Each row gives one of 7 films that contain rubidium. The columns hold the ionisation energy, band gap and electron affinity, as calculated with LDA in VASP 6.6.1. The geometries used here come from an earlier relaxation with r2SCAN.

\begin{tabular}{lrrrrr}
\hline
crystal & crystal structure & film & ionisation energy (eV) & band gap (eV) & electron affinity (eV) \\
\hline
Rb2PdCl6(111) & Fm-3m & 22.8 Å & 6.8 & 1.17 & 5.68 \\
Rb2SnBr6(111) & Fm-3m & 18.4 Å & 6.5 & 1.25 & 5.23 \\
Rb2TeCl6(111) & Fm-3m & 18.3 Å & 6.3 & 2.49 & 3.85 \\
RbInTe2(101) & I4/mcm & 11.3 Å & 4.9 & 1.31 & 3.58 \\
RbK2Cl3(010) & Immm & 12.7 Å & 6.3 & 4.66 & 1.67 \\
RbCl(001) & rock salt & 6.7 Å & 6.2 & 4.59 & 1.62 \\
Rb2PdC2(11-20) & P-3m1 & 10.7 Å & 2.6 & 1.15 & 1.49 \\
\hline
\end{tabular}

Where the electron affinity is larger, the ionisation energy is mostly higher too. RbInTe2(101) and RbK2Cl3(010) do not fit the tendency. The electron affinity is 3.58 eV for RbInTe2(101) and 1.67 eV for RbK2Cl3(010). The ionisation energy is 4.9 eV for RbInTe2(101) and 6.3 eV for RbK2Cl3(010), so the ionisation energy of RbInTe2(101) is lower. The electron affinity ranges from 1.49 eV for Rb2PdC2(11-20) to 5.68 eV for Rb2PdCl6(111).